The table below lists the densities of states near the Fermi level of 7 crystals of two elements, calculated with optB88-vdW in SIESTA 5.4.2. All structures were relaxed with PBE before these calculations were carried out. Unlike the other columns, the mean atomic mass is taken from the formula rather than from the calculations.

| crystal | DOS within 0.2 eV of the Fermi level (states/eV per atom) | mean atomic mass (u) |
|---|---|---|
| TaIr3 (Cu3Au type) | 0.38 | 189.40 |
| NiRe3 (P6_3/mmc) | 0.43 | 154.33 |
| TaMo (P4/nmm) | 0.59 | 138.45 |
| In5Sn (R32) | 0.51 | 115.47 |
| ScPd5 (F-43m) | 0.82 | 96.18 |
| Ni3Sn4 (C2/m) | 0.45 | 92.99 |
| VB2 (P6/mmm) | 0.41 | 24.19 |

The highest density of states near the Fermi level in the table is found for ScPd5 (0.82 states/eV per atom), and the lowest density of states near the Fermi level for TaIr3 (0.38 states/eV per atom). The values of density of states near the Fermi level show no clear dependence on mean atomic mass here.